We look at the bulk modulus, mean nearest-neighbour distance and density of 10 crystals of three elements. The numbers are calculated, not measured. The method is LDA, and the program is CP2K 2026.2. The mean atomic mass follows from the formula, not from the calculations.

```json
[
  {"crystal": "MoSiGe (I4mm)", "bulk modulus (GPa)": 204, "mean atomic mass (u)": 66, "mean nearest-neighbour distance (Å)": 2.597, "density (g/cm³)": 7.889},
  {"crystal": "CdHg3Te4 (P-43m)", "bulk modulus (GPa)": 46, "mean atomic mass (u)": 153, "mean nearest-neighbour distance (Å)": 2.799, "density (g/cm³)": 7.508},
  {"crystal": "GeSnTe4 (P-3m1)", "bulk modulus (GPa)": 57, "mean atomic mass (u)": 117, "mean nearest-neighbour distance (Å)": 2.953, "density (g/cm³)": 6.864},
  {"crystal": "Zn2TeSe (I-42d)", "bulk modulus (GPa)": 63, "mean atomic mass (u)": 84, "mean nearest-neighbour distance (Å)": 2.476, "density (g/cm³)": 5.727},
  {"crystal": "ZnCd2Se3 (P3m1)", "bulk modulus (GPa)": 60, "mean atomic mass (u)": 88, "mean nearest-neighbour distance (Å)": 2.516, "density (g/cm³)": 5.709},
  {"crystal": "Al2BiAs (P3m1)", "bulk modulus (GPa)": 57, "mean atomic mass (u)": 84, "mean nearest-neighbour distance (Å)": 2.531, "density (g/cm³)": 5.324},
  {"crystal": "Ca2CdSb (Amm2)", "bulk modulus (GPa)": 44, "mean atomic mass (u)": 79, "mean nearest-neighbour distance (Å)": 3.052, "density (g/cm³)": 4.687},
  {"crystal": "Ga2SeS (P-3m1)", "bulk modulus (GPa)": 35, "mean atomic mass (u)": 63, "mean nearest-neighbour distance (Å)": 2.378, "density (g/cm³)": 4.683},
  {"crystal": "AlInS3 (P6_3/mmc)", "bulk modulus (GPa)": 89, "mean atomic mass (u)": 48, "mean nearest-neighbour distance (Å)": 2.397, "density (g/cm³)": 3.956},
  {"crystal": "Sc3AlN4 (P-43m)", "bulk modulus (GPa)": 166, "mean atomic mass (u)": 27, "mean nearest-neighbour distance (Å)": 1.980, "density (g/cm³)": 3.507}
]
```

A larger mean nearest-neighbour distance usually means a higher mean atomic mass in this table. The link is a tendency, not an exact one. Compare Ca2CdSb with ZnCd2Se3. The mean nearest-neighbour distance of Ca2CdSb is larger, 3.052 Å against 2.516 Å. But the mean atomic mass of Ca2CdSb is lower, 79 u against 88 u. We see the same break with MoSiGe and Zn2TeSe. For MoSiGe, the mean nearest-neighbour distance is 2.597 Å. For Zn2TeSe, it is 2.476 Å. So MoSiGe has the larger mean nearest-neighbour distance of the two. Still, its mean atomic mass is lower: 66 u for MoSiGe and 84 u for Zn2TeSe. The range of the mean nearest-neighbour distance runs from 1.980 Å for Sc3AlN4 to 3.052 Å for Ca2CdSb.